**Table of band gap and energy above the bulk for sheets that contain bismuth**

This page lists the band gap and energy above the bulk of 15 sheets that contain bismuth. I calculated all values with PBE+D3(BJ) in VASP.

| crystal | form | band gap (eV) | energy above the bulk (J/m²) |
|---|---|---|---|
| PdBi2 | 2 layers | 0.000 | 1.125 |
| Cu3Bi2 | 2 layers | 0.000 | 0.829 |
| ScBiTe2S | 2 layers | 0.000 | 0.772 |
| ScBiSb2Te6 | 2 layers | 0.372 | 0.477 |
| MnInBiTe4 | 2 layers | 0.000 | 0.471 |
| BiSb3Te5Se | 3 layers | 0.202 | 0.455 |
| Bi3SbTe5Se | 3 layers | 0.322 | 0.432 |
| YBiSe2S | 2 layers | 0.582 | 0.430 |
| VBiP2Br2 | single layer | 0.000 | 0.405 |
| ZnBi2Se4 | 2 layers | 0.530 | 0.404 |
| Bi2Sb2TeSe3S2 | 2 layers | 0.388 | 0.403 |
| Bi2Sb2Te2Se3S | single layer | 1.014 | 0.403 |
| AlBiS3 | single layer | 1.460 | 0.344 |
| YBi2SbS6 | single layer | 1.134 | 0.334 |
| LaBiI2O2 | 2 layers | 1.277 | 0.331 |

I see a general tendency for a higher energy above the bulk to go with a smaller band gap. One case against the trend: for ScBiSb2Te6 the energy above the bulk is 0.477 J/m² and the band gap is 0.372 eV, for VBiP2Br2 the energy above the bulk is 0.405 J/m² and the band gap is 0.000 eV. The higher energy above the bulk here comes with the larger band gap.